The table below lists the calculated density and mean nearest-neighbour distance of 11 crystals of space group P-3m1, obtained with PBE in GPAW. The mean atomic mass is included for reference. It follows from the formula and is not an outcome of the calculations.

| crystal | density (g/cm³) | mean atomic mass (u) | mean nearest-neighbour distance (Å) |
|---|---|---|---|
| Ni2TeSe | 7.914 | 81 | 2.5661 |
| Lu2GaInO6 | 7.541 | 63 | 2.1622 |
| CoNiP2 | 6.045 | 45 | 2.3045 |
| V2C | 5.745 | 38 | 2.0293 |
| RbLi2H3 | 2.100 | 17 | 2.3132 |
| AuSn2Sb | 8.467 | 139 | 2.9576 |
| CrAuTe2 | 8.772 | 126 | 2.8453 |
| Lu2Mg9Sc | 3.551 | 51 | 3.2092 |
| Hf2TaC3 | 13.126 | 96 | 2.2818 |
| Al2FeF9 | 2.958 | 23 | 1.8410 |
| MgCd2O3 | 6.736 | 50 | 2.2706 |

Among these crystals, Hf2TaC3 has the highest density at 13.126 g/cm³, while RbLi2H3 has the lowest at 2.100 g/cm³. Looking down the table, the crystals with a higher density mostly show a higher mean atomic mass as well. CoNiP2 does not fit this tendency: its density is higher than that of Lu2Mg9Sc (6.045 g/cm³ against 3.551 g/cm³), yet its mean atomic mass is lower (45 u against 51 u). Comparing Lu2Mg9Sc with CoNiP2, the first has the heavier atoms and yet the lower density. This is entirely down to the larger volume per atom, 23.915 Å³ against 12.332 Å³, since density is mean atomic mass over volume per atom. The tendency fails for Hf2TaC3 and AuSn2Sb too. Here Hf2TaC3 is the one with the higher density, 13.126 g/cm³ as opposed to 8.467 g/cm³, while its mean atomic mass is lower than that of AuSn2Sb (96 u and 139 u). A volume per atom of 27.267 Å³ for AuSn2Sb, against 12.102 Å³ for Hf2TaC3, is why AuSn2Sb ends up less dense even though its atoms are heavier. Density is mean atomic mass divided by volume per atom, and here the volume difference outweighs the mass difference.

The volumes calculated with PBE tend to be slightly larger than measured values, so the densities are slightly underestimated.